**Computed volume per atom and density for crystals that contain platinum**

We calculated the volume per atom and density of 16 crystals that contain platinum with SevenNet-l3i5, using SevenNet, and list them in the following table. The listed mean atomic mass derives from composition alone, not from the calculations.

\begin{tabular}{lrrrr}
\hline
crystal & structure & volume per atom (Å³) & density (g/cm³) & mean atomic mass (u) \\
\hline
Ni2Pt7Ir & Cm & 14.74 & 18.87 & 167.5 \\
Hf4ZnPt & C2/m & 19.84 & 13.60 & 162.4 \\
FePt3 & P4/mmm & 14.79 & 17.99 & 160.3 \\
PtMo & Pmma & 15.46 & 15.63 & 145.5 \\
PtSn4 & Ccce & 24.75 & 8.99 & 134.0 \\
Pt4Se3S & Pm-3m & 18.13 & 12.02 & 131.2 \\
CuPt & R-3m & 14.02 & 15.32 & 129.3 \\
Fe2CoNi5Pt8 & I-42m & 13.31 & 15.79 & 126.5 \\
NiPt4Ge5 & P3m1 & 17.44 & 11.45 & 120.2 \\
CdPtSi & half-Heusler & 19.46 & 9.55 & 111.9 \\
NiCuAgPt & Pmmm & 14.12 & 12.51 & 106.3 \\
Cu3Pt & Fm-3m & 12.74 & 12.57 & 96.4 \\
NiPtSiGe & P2\_1/m & 14.56 & 10.11 & 88.6 \\
NiPtSi2 & Pmn2\_1 & 13.79 & 9.33 & 77.5 \\
MnNi6Pt & Fm-3m & 11.62 & 10.76 & 75.3 \\
Al4Ni3Pt & Pm & 12.91 & 7.70 & 59.9 \\
\hline
\end{tabular}

A larger volume per atom mostly goes with a higher mean atomic mass, though not in every case. The trend does not hold for CdPtSi and Ni2Pt7Ir, among others: CdPtSi has the larger volume per atom of the two (19.46 Å³ against 14.74 Å³) but a lower mean atomic mass (111.9 u against 167.5 u). A mean volume per atom of 14.06 Å³ holds for the 8 crystals that contain nickel, compared with 17.40 Å³ for the remaining ones. For FePt3 and NiPtSiGe, the volume per atom is almost the same, 14.79 Å³ and 14.56 Å³, whereas the mean atomic mass is clearly different, 160.3 u and 88.6 u. PtSn4 has the largest volume per atom (24.75 Å³) and MnNi6Pt the smallest volume per atom (11.62 Å³).